**Elastic constant C44, volume per atom and density of crystals of two elements**

We calculated elastic constant C44, volume per atom and density for 14 crystals of two elements. The method was r2SCAN+SOC, and the program was VASP.

| crystal | structure | C44 (GPa) | volume per atom (Å³) | density (g/cm³) |
|---|---|---|---|---|
| TaP | I4_1md | 120 | 15.8 | 11.2 |
| YPb3 | Cu3Au type | 20 | 28.7 | 10.3 |
| ScIn3 | Cu3Au type | 23 | 22.7 | 7.1 |
| TlCl | rock salt | 3 | 33.1 | 6.0 |
| YSb | rock salt | 28 | 29.9 | 5.8 |
| InSb | wurtzite | 18 | 35.3 | 5.6 |
| InAs | wurtzite | 23 | 28.5 | 5.5 |
| Ge3As4 | P-43m | 43 | 23.3 | 5.3 |
| ScN | rock salt | 178 | 11.4 | 4.3 |
| Si3As4 | P-43m | 58 | 21.6 | 4.2 |
| AlN | rock salt | 339 | 8.2 | 4.1 |
| InF3 | ReO3 type | 14 | 17.8 | 4.0 |
| ScAl3 | Cu3Au type | 80 | 17.1 | 3.1 |
| ScF3 | ReO3 type | 18 | 16.5 | 2.6 |

Where the volume per atom is larger, the elastic constant C44 is usually lower. One exception involves YSb and InF3. Of the two, YSb has the larger volume per atom, 29.9 Å³ to 17.8 Å³. Its elastic constant C44, at 28 GPa, is higher than the 14 GPa of InF3. Ge3As4 likewise runs against the tendency when compared with ScF3. The volume per atom of Ge3As4 is 23.3 Å³, which is larger than the 16.5 Å³ of ScF3. Its elastic constant C44, however, is 43 GPa and thus higher than 18 GPa. The elastic constant C44 ranges from 3 GPa for TlCl to 339 GPa for AlN.